## Maximum gap near the Fermi level and outward shift of the neighbours of point defects in crystals that contain silicon

The table below has 6 point defects in crystals that contain silicon in it. The columns are maximum gap near the Fermi level and outward shift of the neighbours. None of it is measured. It all comes from LDA runs in SIESTA.

| crystal | crystal structure | defect | max. gap near the Fermi level (eV) | mean outward shift of neighbours (Å) |
|---|---|---|---|---|
| SiC | P3m1 | Si vacancy (site 1 of 5), cell of 39 atoms | 0.6 | 0.2 |
| HfPtSi | half-Heusler | Si vacancy, cell of 23 atoms | 0.6 | 0.1 |
| SiO2 | P4_2/mnm | O vacancy, cell of 23 atoms | 3.7 | -0.1 |
| Si3N4 | I-43d | N vacancy, cell of 27 atoms | 1.8 | -0.1 |
| Si3SnO8 | Cmmm | O vacancy (next to 2 Si and 1 Sn), cell of 23 atoms | 2.8 | -0.1 |
| Si7Sn | P-43m | Si-on-Sn antisite, cell of 32 atoms | 0.2 | -0.2 |

The maximum gap near the Fermi level runs from 0.2 eV for the Si-on-Sn antisite in Si7Sn up to 3.7 eV for the O vacancy in SiO2. Sort by the maximum gap near the Fermi level and look at the outward shift of the neighbours. It jumps around. No clear relation.